Results for crystals of four elements: band gaps

For 15 crystals of four elements, the band gaps were calculated with PBE in GPAW 26.7.0 and are given below. The structures used here come from an earlier relaxation with r2SCAN. Unlike the other columns, the mean atomic mass does not come from the calculations but from the formula.

| crystal | structure | mean atomic mass (u) | band gap (eV) |
|---|---|---|---|
| Hf4Ta2CN5 | P-3m1 | 96 | 0.000 |
| ZrTiSiGe | Pm | 60 | 0.000 |
| GeSnSb4Te8 | P2/m | 121 | 0.000 |
| TaWSiC | Pmm2 | 101 | 0.000 |
| ZrNbPb2O6 | Fm-3m | 69 | 0.000 |
| Al8Cu2PtRu | C222 | 53 | 0.000 |
| Ti3MoSi2Ge2 | Pmm2 | 55 | 0.000 |
| K2CuSbBr6 | Fm-3m | 74 | 0.262 |
| AlGaSbP | Pmm2 | 62 | 0.327 |
| CaTiAl2O6 | P4/mmm | 24 | 0.395 |
| NaCo2CuO4 | C2/m | 34 | 0.574 |
| SrCaSn2O6 | Imm2 | 46 | 2.167 |
| Ba3ZrSn2O9 | Cmmm | 59 | 2.258 |
| LaMgAlO4 | I4mm | 36 | 2.506 |
| Mg6WTeO12 | R-3 | 32 | 3.498 |

- Mean atomic mass and band gap mostly move in opposite directions in this set.
- K2CuSbBr6 has a higher mean atomic mass than Al8Cu2PtRu, 74 u against 53 u, but a larger band gap, 0.262 eV against 0.000 eV. This runs against the trend.
- ZrTiSiGe and Ba3ZrSn2O9 are close in mean atomic mass, at 60 u and 59 u, yet their band gap differs markedly, 0.000 eV for ZrTiSiGe and 2.258 eV for Ba3ZrSn2O9.